The table below gives the mean nearest-neighbour distance and formation energy of 18 crystals that contain indium, calculated with MACE-MPA-0+D3(BJ) in MACE.

```
crystal        structure  mean nearest-neighbour distance (Å)  formation energy (eV/atom)
Al5InN6             P31m                               1.9042                       -1.29
AlGa2InO6             R3                               1.9356                       -2.27
Zn3GaInO6            R3m                               1.9900                       -1.59
GaInO3               R32                               2.0389                       -1.90
ScGaIn2N4           P3m1                               2.0550                       -0.57
La2ScInO6         P2_1/c                               2.1740                       -3.28
YInO3                R32                               2.1953                       -2.75
ScInN2              Imma                               2.2606                       -0.97
GaInCu2S4            I-4                               2.3137                       -0.60
Al3In3As2P4           Cm                               2.4227                       -0.34
Ga9In3TeSe2S9       P31m                               2.4359                       -0.62
AlGa3In4As2P6         Pm                               2.4431                       -0.26
ScGaIn2P4           P3m1                               2.4791                       -0.38
Ga2InAs3            C222                               2.5038                       -0.25
GaInSe2              R3m                               2.5726                       -0.54
In8TeSe4S3          P3m1                               2.6356                       -0.50
InAs            wurtzite                               2.6524                       -0.19
InSb2Se4Br          C2/m                               2.6862                       -0.50
```

- The highest formation energy in the table belongs to InAs, at -0.19 eV/atom, and the lowest to La2ScInO6, at -3.28 eV/atom.
- In most cases, a crystal whose mean nearest-neighbour distance is larger also has a higher formation energy.
- For La2ScInO6 and Al5InN6, the relation is reversed. The mean nearest-neighbour distance of La2ScInO6 is larger (2.1740 Å against 1.9042 Å), but its formation energy is lower (-3.28 eV/atom against -1.29 eV/atom).

Some of these crystals exist only on paper, and calculations of this kind do not show which of them can be made.